Below you'll find the work function, surface energy, mean nearest-neighbour distance and density of states near the Fermi level of 14 films with (10-10) faces. Everything was calculated in the unnamed code at the r2SCAN level.

<table>
<tr><th>crystal</th><th>crystal structure</th><th>film</th><th>work function (eV)</th><th>surface energy (J/m²)</th><th>mean nearest-neighbour distance (Å)</th><th>DOS within 0.2 eV of the Fermi level (states/eV per atom)</th></tr>
<tr><td>WB3(10-10)</td><td>R-3m</td><td>6.0 Å</td><td>5.381</td><td>3.7</td><td>1.8014</td><td>0.34</td></tr>
<tr><td>PtRh(10-10)</td><td>R-3m</td><td>4.7 Å</td><td>5.344</td><td>2.1</td><td>2.5779</td><td>1.68</td></tr>
<tr><td>Pd(10-10)</td><td>hcp</td><td>19.2 Å</td><td>5.191</td><td>1.6</td><td>2.7068</td><td>1.98</td></tr>
<tr><td>Os(10-10)</td><td>hcp</td><td>11.9 Å</td><td>5.131</td><td>3.7</td><td>2.6485</td><td>0.84</td></tr>
<tr><td>Ru(10-10)</td><td>hcp</td><td>11.6 Å</td><td>4.803</td><td>3.2</td><td>2.6190</td><td>1.13</td></tr>
<tr><td>Ni2Cu7(10-10)</td><td>P-31m</td><td>15.0 Å</td><td>4.358</td><td>2.1</td><td>2.4550</td><td>0.54</td></tr>
<tr><td>RhPb(10-10)</td><td>P6/mmm</td><td>6.5 Å</td><td>4.041</td><td>1.2</td><td>2.7280</td><td>0.75</td></tr>
<tr><td>Zn2Al7(10-10)</td><td>P-31m</td><td>8.5 Å</td><td>3.905</td><td>0.9</td><td>2.6953</td><td>0.29</td></tr>
<tr><td>TaVC2(10-10)</td><td>R-3m</td><td>3.5 Å</td><td>3.897</td><td>2.9</td><td>2.0230</td><td>0.53</td></tr>
<tr><td>TaNb5N6(10-10)</td><td>P-62m</td><td>4.4 Å</td><td>3.828</td><td>3.2</td><td>2.1121</td><td>0.77</td></tr>
<tr><td>NbC(10-10)</td><td>NiAs type</td><td>16.2 Å</td><td>3.531</td><td>2.6</td><td>2.2085</td><td>0.43</td></tr>
<tr><td>Y(10-10)</td><td>hcp</td><td>15.6 Å</td><td>3.382</td><td>1.0</td><td>3.5128</td><td>1.78</td></tr>
<tr><td>ThRh2(10-10)</td><td>P6_3/mmc</td><td>4.0 Å</td><td>3.233</td><td>1.6</td><td>2.6132</td><td>0.97</td></tr>
<tr><td>CaLi2(10-10)</td><td>P6_3/mmc</td><td>10.6 Å</td><td>2.813</td><td>0.5</td><td>3.2193</td><td>0.70</td></tr>
</table>

Crystals with a larger mean nearest-neighbour distance mostly have a lower surface energy. Os(10-10) and NbC(10-10) don't follow the trend. The mean nearest-neighbour distance of Os(10-10) is 2.6485 Å, that of NbC(10-10) 2.2085 Å, yet Os(10-10) has the higher surface energy: 3.7 J/m² against 2.6 J/m². Compare Ru(10-10) with Ni2Cu7(10-10) as well: Ru(10-10) has a larger mean nearest-neighbour distance, 2.6190 Å against 2.4550 Å, and still its surface energy of 3.2 J/m² is higher than the 2.1 J/m² we get for Ni2Cu7(10-10). The largest mean nearest-neighbour distance in the table belongs to Y(10-10), at 3.5128 Å, and the smallest to WB3(10-10), at 1.8014 Å. The mean nearest-neighbour distance of Os(10-10) is 2.6485 Å, that of Zn2Al7(10-10) is 2.6953 Å, so hardly any difference. Their surface energy, though, is 3.7 J/m² versus 0.9 J/m².